**On the maximum atomic spin moment and maximum gap near the Fermi level of point defects in crystals that contain lithium**

For 8 point defects in crystals that contain lithium, the table gives the maximum atomic spin moment and maximum gap near the Fermi level as calculated with HSE06 in the unnamed code. The crystal structures had been relaxed beforehand with PBEsol.

```json
[
  {"crystal": "LiH", "crystal structure": "rock salt", "defect": "H vacancy, cell of 53 atoms", "max. spin moment of an atom (μB)": 0.01, "max. gap near the Fermi level (eV)": 2.155},
  {"crystal": "Li2AlGaO4", "crystal structure": "C2/m", "defect": "Al vacancy, cell of 31 atoms", "max. spin moment of an atom (μB)": 0.45, "max. gap near the Fermi level (eV)": 5.064},
  {"crystal": "CsLiMoO4", "crystal structure": "F-43m", "defect": "Mg-doped, cell of 28 atoms", "max. spin moment of an atom (μB)": 0.11, "max. gap near the Fermi level (eV)": 5.577},
  {"crystal": "LiTa2AgO6", "crystal structure": "R3", "defect": "Ta vacancy (site 2 of 2), cell of 39 atoms", "max. spin moment of an atom (μB)": 0.58, "max. gap near the Fermi level (eV)": 2.257},
  {"crystal": "Li2TaNbO6", "crystal structure": "R3", "defect": "Mo-doped, cell of 40 atoms", "max. spin moment of an atom (μB)": 0.50, "max. gap near the Fermi level (eV)": 3.158},
  {"crystal": "KLi4NbO5", "crystal structure": "P-1", "defect": "W-doped, cell of 44 atoms", "max. spin moment of an atom (μB)": 0.40, "max. gap near the Fermi level (eV)": 3.428},
  {"crystal": "NaLiCr2F8", "crystal structure": "Immm", "defect": "Pb-doped, cell of 36 atoms", "max. spin moment of an atom (μB)": 2.41, "max. gap near the Fermi level (eV)": 3.344},
  {"crystal": "LiAlO2", "crystal structure": "P4_12_12", "defect": "Sn-doped, cell of 32 atoms", "max. spin moment of an atom (μB)": 0.13, "max. gap near the Fermi level (eV)": 3.695}
]
```

The maximum atomic spin moment does not follow the maximum gap near the Fermi level in any recognisable way within this table. The maximum gap near the Fermi level ranges from 2.155 eV for the H vacancy in LiH to 5.577 eV for Mg-doped CsLiMoO4.